For 9 silicon vacancies, the table reports maximum shift of a host atom, defect formation energy and outward shift of the neighbours as obtained from calculations with PET-OMAD-S. These calculations were carried out in UPET.

\begin{tabular}{lrrrrr}
\hline
crystal & crystal structure & defect & max. shift of a host atom (Å) & defect formation energy (eV) & mean outward shift of neighbours (Å) \\
\hline
Zr2WSi2 & P4/mbm & Si vacancy, cell of 29 atoms & 0.102 & 3.3 & -0.03 \\
WMoSi4 & C2/m & Si vacancy (next to 3 Mo, 5 Si and 2 W), cell of 35 atoms & 0.142 & 2.2 & -0.01 \\
SiGe & P3m1 & Si vacancy (site 2 of 4), cell of 31 atoms & 0.593 & 2.5 & -0.25 \\
Cr3Si & Pm-3n & Si vacancy, cell of 31 atoms & 0.044 & 4.1 & -0.04 \\
Si2GeC & P3m1 & Si vacancy (site 3 of 6), cell of 35 atoms & 1.897 & -0.8 & 0.08 \\
SiGe7 & R3 & Si vacancy, cell of 31 atoms & 1.087 & 0.9 & -0.37 \\
HgSiSeC & – & Si vacancy, sheet, cell of 35 atoms & 0.628 & 0.5 & 0.63 \\
Si3Ge4Sn & P-43m & Si vacancy, cell of 31 atoms & 0.487 & 1.7 & -0.32 \\
Si3Ge5 & Pmm2 & Si vacancy (next to 3 Ge and 1 Si), +0.75\% biaxial strain in the (100) plane, cell of 31 atoms & 0.470 & 2.6 & -0.39 \\
\hline
\end{tabular}

Where the maximum shift of a host atom is larger, the defect formation energy is usually lower. One exception concerns the Si vacancy in SiGe and the Si vacancy in WMoSi4. Of the two, the Si vacancy in SiGe has the larger maximum shift of a host atom, at 0.593 Å compared with 0.142 Å. Its defect formation energy of 2.5 eV is nevertheless higher than the 2.2 eV found for the Si vacancy in WMoSi4. The defect formation energy ranges from −0.8 eV for the Si vacancy in Si2GeC to 4.1 eV for the Si vacancy in Cr3Si.

All defects considered here carry no charge. Atoms are exchanged with the pure elements in computing their energies.